# Screening of crystals that contain oxygen: volume per atom and transverse speed of sound

The 12 crystals that contain oxygen considered here were each calculated with SevenNet-0, using SevenNet 0.13.0, and their volume per atom and transverse speed of sound are collected in the table.

```
crystal            volume per atom (Å³)  transverse speed of sound (km/s)
Y4Ti3NiO12 (P-1)                 11.656                              3.30
LaScTa2O8 (Cm)                   13.881                              2.68
Ti2Sb2O7 (Fd-3m)                 12.261                              3.42
Ti2TaVO8 (P1)                    11.179                              3.69
HfTi2MoO8 (C2/m)                 11.630                              3.59
MgZn2Cd2O5 (Cm)                  14.055                              2.37
ZrHf2Si3O12 (P1)                 16.285                              2.45
ScHO2 (Pnma)                     10.101                              4.09
LiInO (C2/m)                     16.835                              1.76
LaSc2TiO6 (P-3m1)                13.537                              2.85
CaRuO3 (Cmcm)                    11.512                              3.16
Zn2SO (P-4m2)                    15.918                              2.57
```

Crystals with a larger volume per atom tend to have a lower transverse speed of sound, although the trend is not without exceptions. Ti2Sb2O7 and CaRuO3 go against this tendency. Ti2Sb2O7 has the larger volume per atom of the two (12.261 Å³ against 11.512 Å³). Yet its transverse speed of sound is higher: 3.42 km/s against 3.16 km/s.